The volume per atom, density and formation energy of 11 crystals of space group R3m are listed in the table below. All values were calculated with PBE+D4 in CP2K 2026.2.

<table>
<tr><th>crystal</th><th>volume per atom (Å³)</th><th>density (g/cm³)</th><th>formation energy (eV/atom)</th></tr>
<tr><td>BiSbTe3</td><td>32.96</td><td>7.2</td><td>-0.1734</td></tr>
<tr><td>Mg4Zn3CdTe8</td><td>31.79</td><td>4.7</td><td>-0.6521</td></tr>
<tr><td>Hg2PBr</td><td>30.06</td><td>7.1</td><td>-0.1320</td></tr>
<tr><td>GaTlTeSe</td><td>29.89</td><td>6.7</td><td>-0.2066</td></tr>
<tr><td>BiSbSe3</td><td>27.35</td><td>6.9</td><td>-0.3090</td></tr>
<tr><td>InTlP2</td><td>26.75</td><td>5.9</td><td>-0.0061</td></tr>
<tr><td>BiSe3</td><td>25.25</td><td>7.3</td><td>0.0647</td></tr>
<tr><td>BiSbS3</td><td>24.51</td><td>5.8</td><td>-0.3788</td></tr>
<tr><td>As2Te2O</td><td>21.27</td><td>6.6</td><td>-0.1053</td></tr>
<tr><td>KBrO3</td><td>17.45</td><td>3.2</td><td>-0.5886</td></tr>
<tr><td>MgZnO2</td><td>12.26</td><td>4.1</td><td>-2.0293</td></tr>
</table>

A broad positive relation between density and formation energy is seen: the crystals with a higher density mostly show a higher formation energy. The tendency does not hold for BiSbTe3 and InTlP2. With a density of 7.2 g/cm³, BiSbTe3 exceeds InTlP2 (5.9 g/cm³), but its formation energy, -0.1734 eV/atom, is lower than that of InTlP2, -0.0061 eV/atom. The tendency is also broken by BiSbSe3 and As2Te2O. The density of BiSbSe3 (6.9 g/cm³) is higher than that of As2Te2O (6.6 g/cm³), but the formation energy of BiSbSe3 (-0.3090 eV/atom) is lower than the -0.1053 eV/atom reported for As2Te2O. A mean formation energy of -0.9077 eV/atom is obtained for the 3 crystals that contain oxygen, and one of -0.2242 eV/atom for the rest.